# Poisson's ratio and maximum zone-centre phonon frequency without LO shift of crystals of space group F-43m

The table lists Poisson's ratio and maximum zone-centre phonon frequency without LO shift for 10 crystals of space group F-43m. All values were calculated with MACE-MPA-0 in MACE.

```
crystal     Poisson's ratio  max. phonon at Γ, no LO shift (cm⁻¹)
MgZnAl4O8              0.28                                 726.6
Mg4SiSnO8              0.28                                 755.0
Cr4InCuS8              0.30                                 359.4
MgZnGa4O8              0.31                                 651.0
MgZnIn4O8              0.31                                 562.0
FeCoRuSi               0.32                                 297.2
LaNbAlPbO6             0.36                                 732.8
LiCdPtSn               0.38                                 281.5
ScInPdPt               0.39                                 185.8
TiAlCuPt               0.40                                 266.7
```

A higher maximum zone-centre phonon frequency without LO shift mostly goes with a lower Poisson's ratio. Compare LaNbAlPbO6 and Cr4InCuS8. For LaNbAlPbO6, the maximum zone-centre phonon frequency without LO shift is 732.8 cm⁻¹, for Cr4InCuS8 it is 359.4 cm⁻¹. So the maximum zone-centre phonon frequency without LO shift of LaNbAlPbO6 is higher. But the Poisson's ratio of LaNbAlPbO6, 0.36, is higher than that of Cr4InCuS8, 0.30.

MgZnAl4O8 and LaNbAlPbO6 have nearly the same maximum zone-centre phonon frequency without LO shift, 726.6 cm⁻¹ and 732.8 cm⁻¹. Their Poisson's ratio differs clearly: 0.28 against 0.36. Of the crystals in the table, 3 contain platinum. Mean Poisson's ratio of this group: 0.39. Mean Poisson's ratio of the others: 0.31.